**Table: band gaps of crystals that contain magnesium**

Below: band gaps for 6 crystals that contain magnesium, as calculated with LDA in GPAW. Structures used here came from an earlier relaxation with r2SCAN. Mean atomic mass was not a result of the runs. It was worked out from each formula.

```
crystal,structure,band gap (eV),mean atomic mass (u)
Mg2Co3Ni3C2,Pmmm,0.0,42.6
Mg2TaN3,C2/m,1.1,45.3
MgMn6GeSn5,P6mm,0.0,78.5
MgSO4,Cmcm,5.8,20.1
MgTiS3,P1,0.2,33.7
MgZnGeO4,Cm,1.4,32.3
```

In most cases, a crystal with a larger band gap showed a lower mean atomic mass. Against this tendency, the mean atomic mass of Mg2TaN3 (45.3 u) was higher than that of Mg2Co3Ni3C2 (42.6 u), even though Mg2TaN3 had the larger band gap (1.1 eV against 0.0 eV). Calculations like these do not tell whether a crystal can be made. Some of the crystals listed exist only on paper.